## Calculated density of states near the Fermi level, density and mean nearest-neighbour distance for crystals of space group Pm-3m

Calculated with SCAN in GPAW: density of states near the Fermi level, density and mean nearest-neighbour distance for 12 crystals of space group Pm-3m. The mean atomic mass is fixed by the formula and is not a result of the runs.

\begin{tabular}{lrrrr}
\hline
crystal & DOS within 0.2 eV of the Fermi level (states/eV per atom) & density (g/cm³) & mean nearest-neighbour distance (Å) & mean atomic mass (u) \\
\hline
YB6 & 0.12 & 3.759 & 1.8192 & 22 \\
YC6 & 0.29 & 3.977 & 1.5320 & 23 \\
YAg3B & 0.36 & 8.034 & 2.4036 & 85 \\
Si & 0.40 & 2.934 & 2.5143 & 28 \\
As & 0.41 & 6.365 & 2.6937 & 75 \\
Ge & 0.45 & 6.310 & 2.6737 & 73 \\
In & 0.50 & 6.984 & 3.0110 & 115 \\
Bi & 0.52 & 10.319 & 3.2278 & 209 \\
YPt3B & 0.53 & 14.558 & 2.3146 & 137 \\
Sn & 0.55 & 6.948 & 3.0499 & 119 \\
YRh3B & 0.65 & 9.375 & 2.2560 & 82 \\
ZnNi3C & 0.77 & 8.175 & 2.0142 & 51 \\
\hline
\end{tabular}

The highest density of states near the Fermi level belongs to ZnNi3C (0.77 states/eV per atom), the lowest density of states near the Fermi level to YB6 (0.12 states/eV per atom). Crystals with a higher density mostly have a higher density of states near the Fermi level, with some exceptions. One exception: the density of YAg3B is higher than that of Ge, 8.034 g/cm³ against 6.310 g/cm³, yet its density of states near the Fermi level, 0.36 states/eV per atom, is lower than 0.45 states/eV per atom. YPt3B is another exception: its density is higher than that of ZnNi3C (14.558 g/cm³ against 8.175 g/cm³), yet its density of states near the Fermi level is lower (0.53 states/eV per atom against 0.77 states/eV per atom). Similar density, different density of states near the Fermi level: YAg3B at 8.034 g/cm³ and 0.36 states/eV per atom, ZnNi3C at 8.175 g/cm³ and 0.77 states/eV per atom.